# Crystals that contain gallium compared by volume per atom and Poisson's ratio

Calculated with PET-OMat-S in UPET 0.3.1, the volume per atom and Poisson's ratio of 10 crystals that contain gallium are collected in the table below.

```json
[
  {"crystal": "GaBi (zinc blende)", "volume per atom (Å³)": 33.889, "Poisson's ratio": 0.28},
  {"crystal": "Ga5InSb5As (Cm)", "volume per atom (Å³)": 29.937, "Poisson's ratio": 0.25},
  {"crystal": "AlGaInTe2S2 (Pm)", "volume per atom (Å³)": 28.227, "Poisson's ratio": 0.32},
  {"crystal": "Al2Ga3Sb4P (Cm)", "volume per atom (Å³)": 28.054, "Poisson's ratio": 0.25},
  {"crystal": "AlGa4Sb3As2 (R3m)", "volume per atom (Å³)": 27.620, "Poisson's ratio": 0.25},
  {"crystal": "Al2GaCd3As3Se3 (Cm)", "volume per atom (Å³)": 26.369, "Poisson's ratio": 0.29},
  {"crystal": "Ga4Sb2AsP (Cm)", "volume per atom (Å³)": 25.942, "Poisson's ratio": 0.23},
  {"crystal": "GaAs (Pa-3)", "volume per atom (Å³)": 21.939, "Poisson's ratio": 0.23},
  {"crystal": "Li2AlGa2Ge (P1)", "volume per atom (Å³)": 17.847, "Poisson's ratio": 0.31},
  {"crystal": "ScAl2Ga3N6 (Cm)", "volume per atom (Å³)": 11.826, "Poisson's ratio": 0.27}
]
```

Mean Poisson's ratio: 0.24 for the 4 crystals that contain antimony, 0.28 for all others. There is no evident trend linking volume per atom to Poisson's ratio in the data below.